## Point defects in crystals that contain calcium: maximum gap near the Fermi level and maximum atomic spin moment

This section reports calculated values of the maximum gap near the Fermi level and maximum atomic spin moment for 8 point defects in crystals that contain calcium. All calculations were carried out in VASP 6.6.1 at the HSE06 level. The underlying structures are those obtained from an earlier relaxation with PBE.

| crystal | crystal structure | defect | max. gap near the Fermi level (eV) | max. spin moment of an atom (μB) |
|---|---|---|---|---|
| Ca4Al6SO12 | I-43m | Al vacancy, cell of 45 atoms | 3.25 | 0.6 |
| CsCaYTe3 | Cmcm | Bi-doped, cell of 36 atoms | 1.10 | 0.5 |
| CaPdBr6 | R-3 | Ag-doped, cell of 32 atoms | 0.55 | 0.2 |
| Sr2CaO3 | P-3m1 | N-doped, −2.4% biaxial strain in the (0001) plane, cell of 24 atoms | 2.82 | 0.6 |
| K2CaC2O6 | R-3m | Ba-doped, cell of 44 atoms | 5.59 | 0.0 |
| CaCu2O2 | I4_1/amd | 12.5% N | 1.34 | 0.2 |
| SrCaW2O8 | I-4 | V-doped, cell of 24 atoms | 3.74 | 0.3 |
| CaV2O6 | C2/m | 25% Mo | 3.26 | 0.7 |

Comparing the columns for maximum atomic spin moment and maximum gap near the Fermi level reveals no consistent trend.